Calculated density, elastic constant C12 and elastic constant C11 of crystals that contain tin

Calculated values (LDA, the unnamed code) of the density, elastic constant C12 and elastic constant C11 are listed for 8 crystals that contain tin.

\begin{tabular}{lrrr}
\hline
crystal & density (g/cm³) & C12 (GPa) & C11 (GPa) \\
\hline
YPdSn (half-Heusler) & 7.627 & 71 & 157.4 \\
Si2Sn3C (I-4m2) & 5.237 & 43 & 137.0 \\
Si3Sn (P-4m2) & 3.702 & 32 & 148.9 \\
Zn2Sn (antifluorite) & 6.827 & 64 & 60.9 \\
MgSnO3 (R-3) & 5.777 & 134 & 307.7 \\
Zn8SiGe2Sn (I4/mmm) & 6.513 & 62 & 96.0 \\
CePdSn (half-Heusler) & 8.550 & 67 & 167.8 \\
Sn2SeS3 (R-3m) & 4.923 & 24 & 79.3 \\
\hline
\end{tabular}

Density: maximum 8.550 g/cm³ (CePdSn), minimum 3.702 g/cm³ (Si3Sn). Elastic constant C12 and density mostly rise together: a higher elastic constant C12 usually means a higher density.

This does not hold for MgSnO3 and Zn2Sn. The elastic constant C12 of MgSnO3, 134 GPa, exceeds the 64 GPa of Zn2Sn, but the density of MgSnO3 is lower: 5.777 g/cm³ against 6.827 g/cm³. For the 3 crystals that contain silicon, the density averages 5.151 g/cm³. For the remaining crystals it averages 6.741 g/cm³.